## Crystals that contain titanium and their calculated Fermi velocity and elastic constant C44

For 9 crystals that contain titanium we calculated the Fermi velocity and elastic constant C44 with LDA, using Quantum ESPRESSO 7.5, and the results are collected in the table below.

\begin{tabular}{lrrr}
\hline
crystal & structure & mean Fermi velocity (×10⁵ m/s) & C44 (GPa) \\
\hline
TiRu & CsCl type & 7.52 & 94.1 \\
TiRe & CsCl type & 6.77 & 80.8 \\
TiAlN2 & P4/mmm & 6.74 & 202.4 \\
TiTc & CsCl type & 6.30 & 67.4 \\
Ti2CN & P4/mmm & 6.15 & 205.1 \\
TiIr3 & Cu3Au type & 5.05 & 264.3 \\
TiAs & rock salt & 4.57 & 44.3 \\
Ti2PtW & P4/mmm & 4.04 & 86.2 \\
TiInAg2 & Heusler & 3.87 & 83.3 \\
\hline
\end{tabular}

At one end of the range sits TiIr3, whose elastic constant C44 is 264.3 GPa, and at the other end sits TiAs, with 44.3 GPa. Within this table, the Fermi velocity and the elastic constant C44 show no clear relation to each other. A similar Fermi velocity, 6.77 ×10⁵ m/s for TiRe and 6.74 ×10⁵ m/s for TiAlN2, does not mean a similar elastic constant C44 here: the values are 80.8 GPa and 202.4 GPa.